Computed values of ionisation energy, band gap and electron affinity for films that contain hafnium

For 19 films that contain hafnium, the ionisation energy, band gap and electron affinity given below were calculated with HSE06, using VASP. These calculations used structures relaxed in advance with PBEsol.

| crystal | crystal structure | film | ionisation energy (eV) | band gap (eV) | electron affinity (eV) |
|---|---|---|---|---|---|
| HfSiO4(110) | I4_1/amd | 9.3 Å | 9.08 | 6.107 | 2.978 |
| HfTiO4(100) | Pmn2_1 | 5.8 Å | 8.73 | 5.776 | 2.951 |
| Hf2Ti2SO7(100) | – | 8 Å, S at the surface | 8.22 | 4.311 | 3.907 |
| ZrHfO4(100) | P2_1 | 10.1 Å | 8.08 | 4.891 | 3.194 |
| Hf2Ti2SeO7(100) | – | 8 Å, Se at the surface | 7.82 | 3.949 | 3.870 |
| Hf3S2O4(001) | – | 8 Å, S at the surface | 7.29 | 2.644 | 4.650 |
| HfO2(100) | – | 7 Å, O at the surface | 6.81 | 5.251 | 1.563 |
| HfSnS3(010) | Pnma | 3.7 Å | 6.75 | 2.913 | 3.833 |
| HfTiSeO3(001) | – | 7 Å, Se at the surface | 6.49 | 2.175 | 4.315 |
| Hf3Se2O4(001) | – | 8 Å, Se at the surface | 6.30 | 1.773 | 4.531 |
| ZrHfSe4(100) | I-4m2 | 10.5 Å | 6.24 | 1.174 | 5.065 |
| ZrHfS4(010) | P2_1/m | 7.5 Å | 6.00 | 1.937 | 4.058 |
| HfTiTeO3(001) | – | 7 Å, Te at the surface | 5.37 | 1.105 | 4.265 |
| HfPtSn2Te8(110) | – | 11 Å, Hf at the surface | 5.18 | 0.543 | 4.640 |
| RbHfAgTe3(010) | P2_1/m | 12.5 Å | 5.13 | 1.618 | 3.510 |
| HfWO4(100) | P2_1 | 9.8 Å | 5.02 | 0.860 | 4.163 |
| HfPtGe(110) | half-Heusler | 10.8 Å | 4.45 | 0.325 | 4.126 |
| ThHfAg2P2O2(100) | – | 8 Å, Hf at the surface | 4.27 | 0.813 | 3.458 |
| BaHfN2(11-20) | R3m | 9.1 Å | 3.37 | 1.214 | 2.161 |

The band gap is largest for HfSiO4(110), at 6.107 eV, and smallest for HfPtGe(110), at 0.325 eV. Crystals with a larger band gap generally have a higher ionisation energy as well. BaHfN2(11-20) and HfPtSn2Te8(110) are one exception. BaHfN2(11-20) has the larger band gap of the two, 1.214 eV compared with 0.543 eV, while its ionisation energy, 3.37 eV, is lower than that of HfPtSn2Te8(110), 5.18 eV. Averaged over the 12 crystals that contain oxygen, the band gap is 3.305 eV. Over the other crystals it is 1.389 eV.